**Calculated minimum direct gap, ionisation energy and electron affinity of films with (11-20) faces**

Here you find 16 films with (11-20) faces with their minimum direct gap, ionisation energy and electron affinity, all calculated with LDA using SIESTA 5.4.2. Before these calculations, I relaxed the crystal structures with a different method, PBEsol.

```
crystal,crystal structure,film,minimum direct gap (eV),ionisation energy (eV),electron affinity (eV)
LiNbO3(11-20),R3c,7.7 Å,2.59,7.35,4.76
AlGaO3(11-20),R3c,7.3 Å,2.20,7.33,5.13
LiTaO3(11-20),R3c,7.7 Å,2.96,7.26,4.31
ZrZnO3(11-20),R3c,5.3 Å,3.13,6.68,3.64
ScZnGaO4(11-20),R3m,8.2 Å,2.68,6.14,3.50
Zn4TeSe2S(11-20),P3m1,10.0 Å,1.82,5.60,3.78
Al2AsP(11-20),R3m,13.8 Å,1.19,5.53,4.70
Al3In2AsP4(11-20),R3m,8.0 Å,1.53,5.53,4.22
AlGa4P5(11-20),R3m,5.8 Å,0.46,5.49,5.17
GaIn2AsP2(11-20),P3m1,8.2 Å,1.30,5.26,4.09
In5As3P2(11-20),R3m,6.4 Å,0.73,5.18,4.72
InAlN2(11-20),R3m,5.0 Å,0.65,5.14,4.60
In3Sb2As(11-20),P3m1,4.5 Å,1.52,5.02,3.77
YCuTe2(11-20),P3m1,6.4 Å,0.84,4.66,4.06
Si2Ge3Sn(11-20),P3m1,"8.1 Å, H-capped",1.20,4.62,3.46
TiSiC2(11-20),R3m,6.3 Å,0.81,4.23,3.53
```

The highest ionisation energy in the table belongs to LiNbO3(11-20) (7.35 eV), the lowest to TiSiC2(11-20) (4.23 eV). I see a tendency for minimum direct gap and ionisation energy to go up together, with some exceptions. Compare Si2Ge3Sn(11-20) with AlGa4P5(11-20): with minimum direct gap values of 1.20 eV and 0.46 eV, the minimum direct gap of Si2Ge3Sn(11-20) is larger. Its ionisation energy, however, is lower, at 4.62 eV against 5.49 eV. I split the table into the 5 crystals that contain oxygen and the remaining ones. Their mean ionisation energies are 6.95 eV and 5.11 eV.